**Calculated band gaps for crystals that contain gallium**

The following 14 crystals that contain gallium were calculated with PBE+D3. The program was CP2K 2026.2. The table shows their band gaps. Before these calculations, all structures were relaxed with PBE+D3(BJ). The mean atomic mass in the table was not computed. It is fixed by the chemical formula.

```
crystal       structure  band gap (eV)  mean atomic mass (u)
Ga4SnTe7          P-3m1           0.00                   108
GaTlTeSe          P-3m1           0.00                   120
AlGa3B4As4N4      P-6m2           0.00                    40
Ga3B3PN5           P3m1           0.00                    29
Ga3InTeSe3         P3m1           0.22                    86
Ga3InTe4           P3m1           0.25                   104
AlGa3B4P4N4       P-6m2           0.25                    29
GaIn3TeSe3           Cm           0.29                    97
Ga2TeSe            P3m1           0.29                    87
GaInSe2            P3m1           0.33                    86
GaInSe2          P6_3mc           0.40                    86
GaTe               C2/m           0.76                    99
GaSe           P6_3/mmc           0.79                    74
GaInS2            P-6m2           0.97                    62
```

For these crystals, the band gap and the mean atomic mass appear to be unrelated.